For this report, the mean nearest-neighbour distance, density and Young's modulus of 8 crystals of four elements were calculated with PBEsol using the unnamed code, and the results are collected in the following table. It should be said that the mean atomic mass does not come from the calculations but simply from the formula of each crystal.

| crystal | structure | mean atomic mass (u) | mean nearest-neighbour distance (Å) | density (g/cm³) | Young's modulus (GPa) |
|---|---|---|---|---|---|
| Zn5Hg2Te6S | R3m | 108.98 | 2.6025 | 6.37 | 51.84 |
| LaCuAuGe2 | I-4m2 | 108.94 | 2.6588 | 9.52 | 111.48 |
| Cs2AuPBr6 | P4/mmm | 97.32 | 2.8079 | 5.31 | 35.69 |
| Sc2Hf2Cu3Ag | I4mm | 93.18 | 2.7810 | 9.00 | 81.80 |
| MgZnCd2S4 | P3m1 | 55.34 | 2.4264 | 4.04 | 53.41 |
| KScNb2O6 | P4/mmm | 36.59 | 2.1263 | 4.88 | 125.50 |
| Sc2FeCoO6 | R3 | 30.07 | 1.9436 | 4.86 | 210.23 |
| Mg2SiGeN4 | Pc | 25.67 | 1.8588 | 3.80 | 234.86 |

At 234.86 GPa, the Young's modulus of Mg2SiGeN4 is the highest in the table, whereas Cs2AuPBr6 has the lowest Young's modulus, with 35.69 GPa. There is a tendency in the table for a higher Young's modulus to go together with a smaller mean nearest-neighbour distance, even if not every crystal fits it. One exception can be seen when comparing LaCuAuGe2 with MgZnCd2S4. Although LaCuAuGe2 has the higher Young's modulus (111.48 GPa against 53.41 GPa), its mean nearest-neighbour distance of 2.6588 Å is larger than that of MgZnCd2S4, which is 2.4264 Å. Likewise, when Sc2Hf2Cu3Ag is compared with Zn5Hg2Te6S, the Young's modulus is higher for Sc2Hf2Cu3Ag (81.80 GPa rather than 51.84 GPa), and yet its mean nearest-neighbour distance is larger (2.7810 Å rather than 2.6025 Å).